**Point defects in crystals that contain lanthanum compared by change in volume per atom and density of states near the Fermi level**

We calculate the change in volume per atom and density of states near the Fermi level of 13 point defects in crystals that contain lanthanum. We use PBEsol and run the calculations in the unnamed code. The table below shows the results.

```
crystal       crystal structure                                             defect  change in volume (%)  DOS within 0.4 eV of the Fermi level (states/eV per atom)
La2SbTe3                 P4/nmm                                            4.17% P                -0.929                                                        0.2
La2Mg17                    R-3m                         Lu-doped, cell of 38 atoms                -0.923                                                        0.5
LaPd2Sb2                 P4/nmm                                           6.25% Ge                -0.843                                                        0.4
La                          hcp  4.17% Y, +0.8% biaxial strain in the (0001) plane                 0.325                                                        1.8
LaHg                     P4/mmm    6.25% Cd, +3% biaxial strain in the (001) plane                 0.327                                                        1.1
La2Co3                     Cmce                                           5.56% Fe                 0.331                                                        1.1
La2AuPt3Si4                  C2                         Ge-doped, cell of 30 atoms                 0.540                                                        0.4
LaCu7O12                   Im-3                         Zn-doped, cell of 40 atoms                 0.643                                                        0.4
LaRhSi                    P2_13                         Ga-doped, cell of 24 atoms                 0.876                                                        0.6
LaAlNi4                   P-6m2                         Sn-doped, cell of 36 atoms                 1.572                                                        0.7
KLaMoO4                  P4/nmm                         In-doped, cell of 28 atoms                 2.734                                                        0.3
La2CuO4                  I4/mmm                         Se-doped, cell of 35 atoms                 3.831                                                        0.3
La2Mn3Ir3Ge4               P2/m                                             25% In                 4.343                                                        0.7
```

La2SbTe3 with 4.17% P shows the lowest density of states near the Fermi level, 0.2 states/eV per atom. La with 4.17% Y shows the highest, 1.8 states/eV per atom. In this table the density of states near the Fermi level and the change in volume per atom show no clear relation. The 3 crystals that contain oxygen have a mean density of states near the Fermi level of 0.3 states/eV per atom. The others have a mean of 0.8 states/eV per atom.